**Table of defect formation energy and maximum gap near the Fermi level: point defects in crystals that contain tin**

Here are the defect formation energy and maximum gap near the Fermi level of 14 point defects in crystals that contain tin. None of these values is taken from experiment: each comes from my own PBE calculation in GPAW.

| crystal | crystal structure | defect | defect formation energy (eV) | max. gap near the Fermi level (eV) |
|---|---|---|---|---|
| SnC | wurtzite | Sn interstitial, cell of 37 atoms | 7.1 | 0.20 |
| Ge2Sn4Te5Se | P3m1 | Ge-on-Te antisite (site 1 of 5), cell of 36 atoms | 1.5 | 0.21 |
| Si4GeSn | Imm2 | Sn-on-Ge antisite, cell of 30 atoms | 0.3 | 0.33 |
| Si3Sn | R3m | Si-on-Sn antisite, cell of 28 atoms | 0.1 | 0.35 |
| Si2SnC3 | P3m1 | Si vacancy (site 2 of 2), cell of 23 atoms | 6.2 | 0.60 |
| Si4SnC5 | I-4m2 | Sn vacancy, cell of 49 atoms | 3.4 | 0.66 |
| Sn4SeS7 | R3m | S-on-Sn antisite (next to 6 S), cell of 24 atoms | 3.0 | 0.97 |
| ZnCdSn2O6 | R3 | Zn-on-Cd antisite, cell of 40 atoms | -0.2 | 1.09 |
| Hf2GeSnO8 | Cmm2 | O vacancy (site 3 of 4), cell of 23 atoms | 4.0 | 1.32 |
| Si5SnC6 | R3 | C vacancy (site 3 of 4), cell of 23 atoms | 4.7 | 1.38 |
| RbKSn2O3 | R-3m | Rb vacancy, cell of 27 atoms | 2.4 | 1.45 |
| MgZnSn2O6 | R3 | O vacancy (site 1 of 2), cell of 39 atoms | 3.7 | 1.46 |
| SiGeSn2O8 | Pmmm | O vacancy (next to 1 Si), cell of 23 atoms | 3.2 | 1.52 |
| Si2GeSnO8 | C2 | O vacancy (site 2 of 4), cell of 23 atoms | 3.2 | 3.37 |

Sorting the crystals by maximum gap near the Fermi level does not bring their defect formation energy into any recognisable order.